Ionisation energy and band gap of films that contain antimony

For 13 films that contain antimony, the ionisation energy and band gap were obtained from PBE calculations in VASP and are collected in the following table.

| crystal | crystal structure | film | ionisation energy (eV) | band gap (eV) |
|---|---|---|---|---|
| SbAsTe2S(010) | C2/m | 4.0 Å | 5.145 | 1.3 |
| InSbTe3(010) | Cc | 12.2 Å | 5.089 | 0.9 |
| GaSb(11-20) | wurtzite | 4.4 Å | 5.084 | 1.3 |
| Al3Ga2Sb4As(11-20) | R3m | 4.3 Å | 5.078 | 1.3 |
| Al2Ga2SbAs3(11-20) | R3m | 8.3 Å | 4.995 | 1.0 |
| Al3Sb2As(11-20) | P3m1 | 8.6 Å | 4.979 | 0.9 |
| GaAlSb2(010) | Cm | 4.4 Å | 4.976 | 1.2 |
| Al2Ga2InSb5(11-20) | R3m | 4.5 Å | 4.955 | 1.2 |
| CdSnSbP(11-20) | R3m | 8.7 Å | 4.870 | 0.5 |
| Al2Ga3SbAs4(010) | Imm2 | 8.3 Å | 4.813 | 0.8 |
| In3Sb2As(100) | Imm2 | 6.9 Å | 4.700 | 0.4 |
| InSb(10-10) | wurtzite | 12.1 Å | 4.554 | 0.5 |
| SrCaCu2Sb2(11-20) | P-3m1 | 6.8 Å | 3.959 | 0.3 |

The ionisation energy ranges from 3.959 eV for SrCaCu2Sb2(11-20) to 5.145 eV for SbAsTe2S(010). A larger band gap is generally accompanied by a higher ionisation energy, although the trend is not strict. Contrary to this tendency, GaAlSb2(010) has a larger band gap than InSbTe3(010) (1.2 eV against 0.9 eV), while its ionisation energy is lower (4.976 eV against 5.089 eV).